Calculated formation energy and band gap for crystals of space group Fmm2 that contain phosphorus

For this exercise we calculated the formation energy and band gap of 7 crystals of space group Fmm2 that contain phosphorus with PBE, using GPAW 26.7.0, and collected the results in the table. Unlike the other values, the mean atomic mass needs no calculation beyond the formula.

```
crystal     formation energy (eV/atom)  mean atomic mass (u)  band gap (eV)
In2B2As3P                         0.15                  63.4          0.000
In2B2AsP3                         0.08                  52.4          0.000
Cu3AsP2Cl2                       -0.10                  49.8          0.000
Cu3BiP2Cl2                       -0.14                  66.6          0.299
Al4Sb2AsP                        -0.34                  57.2          0.857
Al2Ga2AsP3                       -0.49                  45.2          1.469
Li3PSe2S2                        -0.85                  34.2          2.243
```

In most cases, the crystal with the higher formation energy has the smaller band gap.